Summary of shear modulus, volume per atom and longitudinal speed of sound for crystals that contain oxygen

This memo covers 9 crystals that contain oxygen. Their shear modulus, volume per atom and longitudinal speed of sound were calculated with MACE using MACE-MPA-0, and the results are tabulated below.

```
crystal            shear modulus (GPa)  volume per atom (Å³)  longitudinal speed of sound (km/s)
NaLi2C3N3O3 (Cm)                  6.62                13.191                                 4.5
NaZrTiBiO6 (Cm)                  24.43                16.976                                 4.4
KScZr2O6 (Pmm2)                  25.54                14.815                                 5.7
AlCo4SiO8 (F-43m)                54.25                10.058                                 7.0
LiInSi2O6 (Pmm2)                 59.39                10.644                                 7.1
AuO2 (fluorite)                  59.92                10.693                                 5.0
KHf2BiO6 (Amm2)                  70.31                14.515                                 5.3
HfCd2SnO6 (P4/m)                 74.68                12.864                                 5.8
ZnSiO3 (R32)                     77.69                 9.178                                 7.8
```

At the top of the range for volume per atom is NaZrTiBiO6, with 16.976 Å³. At the bottom is ZnSiO3, with 9.178 Å³. A larger volume per atom tends to go with a lower longitudinal speed of sound, although not in every case. KScZr2O6 and NaLi2C3N3O3 are an exception: the volume per atom of KScZr2O6 is larger (14.815 Å³ against 13.191 Å³), but its longitudinal speed of sound of 5.7 km/s is higher than that of NaLi2C3N3O3 (4.5 km/s). For the 3 entries that contain silicon, the mean volume per atom is 9.960 Å³. The remaining entries have a mean of 13.842 Å³.